Listed below are the density of states near the Fermi level and outward shift of the neighbours of 13 point defects in crystals that contain platinum. All values were obtained from PBEsol calculations in the unnamed plane-wave code.

```
crystal,crystal structure,defect,DOS within 0.4 eV of the Fermi level (states/eV per atom),mean outward shift of neighbours (Å)
Ni2Pt,Immm,"Pt-on-Ni antisite, cell of 27 atoms",1.4,0.03
Al4CuPt,R-3m,"Al vacancy (10-fold site), cell of 23 atoms",0.4,0.00
Ni2Pt2Si3Ge,Pm,"Pt vacancy (site 2 of 2), cell of 31 atoms",0.3,-0.07
Al3Pt2,P-3m1,"Pt-on-Al antisite (11-fold site), −0.8% biaxial strain in the (0001) plane, cell of 45 atoms",0.2,-0.01
PdPtGe,Pm,"Pt-on-Pd antisite (site 3 of 3), cell of 27 atoms",0.2,0.00
PdPt3Si3Ge,Pm,"Pt-on-Pd antisite, cell of 32 atoms",0.3,0.01
ThPt2Si2,Immm,"Si-on-Pt antisite, −1.2% biaxial strain in the (100) plane, cell of 25 atoms",0.4,0.07
CoNiPt2Si4,Pm,"Co-on-Pt antisite (next to 2 Co, 2 Pt and 6 Si), cell of 32 atoms",0.3,-0.07
Sc2MnPt9,P4/mmm,"Mn-on-Sc antisite, cell of 24 atoms",0.7,-0.02
ZnCuAgPt,Pmm2,"Zn vacancy, cell of 31 atoms",0.4,-0.03
FeNi4Pd2Pt,Pmm2,"Ni vacancy (site 4 of 4), −0.5% biaxial strain in the (010) plane, cell of 31 atoms",1.1,-0.02
Ti2VPt,Heusler,"V vacancy, cell of 31 atoms",1.0,-0.05
PdPtW,Imm2,"Pd vacancy, −1.2% biaxial strain in the (001) plane, cell of 26 atoms",0.6,-0.03
```

The density of states near the Fermi level and the outward shift of the neighbours show no systematic relation here.